The table below lists the volume per atom and minimum direct gap of 14 crystals of three elements, calculated with r2SCAN in GPAW. The formula alone determines the mean atomic mass, so that column is not a result of the calculations.

| crystal | structure | volume per atom (Å³) | mean atomic mass (u) | minimum direct gap (eV) |
|---|---|---|---|---|
| TaAlO4 | I4_1md | 10.350 | 45 | 3.22 |
| CaCo2O4 | spinel | 10.737 | 32 | 1.83 |
| Zn3CdO4 | I-42m | 12.743 | 47 | 0.69 |
| CaHfO3 | cubic perovskite | 13.645 | 53 | 4.60 |
| CaGeO3 | R-3c | 14.448 | 32 | 3.51 |
| LuYO3 | P6_3/mmc | 14.809 | 62 | 3.58 |
| Bi2SO2 | P-3m1 | 18.515 | 96 | 2.30 |
| Al3InAs4 | P-43m | 24.157 | 62 | 1.88 |
| SrCuSb | half-Heusler | 25.898 | 91 | 0.81 |
| Na3YCl6 | R-3 | 26.373 | 37 | 5.96 |
| Pb4SeS3 | Pmmm | 27.266 | 125 | 0.58 |
| Y2Te2O | P-6m2 | 27.715 | 90 | 1.31 |
| Cu3AgI4 | P-43m | 29.624 | 101 | 1.51 |
| InAgI2 | I4/mcm | 33.891 | 119 | 1.05 |

Crystals with a higher mean atomic mass mostly have a larger volume per atom as well. One pair that goes against it is LuYO3 (mean atomic mass 62 u, volume per atom 14.809 Å³) and Na3YCl6 (mean atomic mass 37 u, volume per atom 26.373 Å³). LuYO3 has the higher mean atomic mass, yet its volume per atom is smaller. Start with the extremes: the volume per atom is largest for InAgI2, at 33.891 Å³, and smallest for TaAlO4, at 10.350 Å³. Take the 8 crystals that contain oxygen. Their mean volume per atom is 15.370 Å³, against 27.868 Å³ for the others.